For 6 crystals of space group Pnnm, the table gives the band gaps. The calculations used MS2 as implemented in GPAW. We took the structures from earlier relaxations with PBEsol. The mean atomic mass is not a calculated result. It follows from the formula.

```
crystal,band gap (eV),mean atomic mass (u)
FeS2,1.527,40
FeTe2,0.558,104
CaBr2,5.216,67
FeSe2,0.981,71
CaCl2,6.024,37
InSe,0.551,97
```

CaCl2 has the largest band gap, at 6.024 eV, and InSe the smallest, at 0.551 eV. The mean atomic mass tends to be lower in crystals whose band gap is larger. An exception is FeTe2. Its band gap is larger than that of InSe (0.558 eV against 0.551 eV), but its mean atomic mass is higher: 104 u against 97 u. The band gap decreases steadily down the group (FeS2 1.527 eV, FeSe2 0.981 eV, FeTe2 0.558 eV).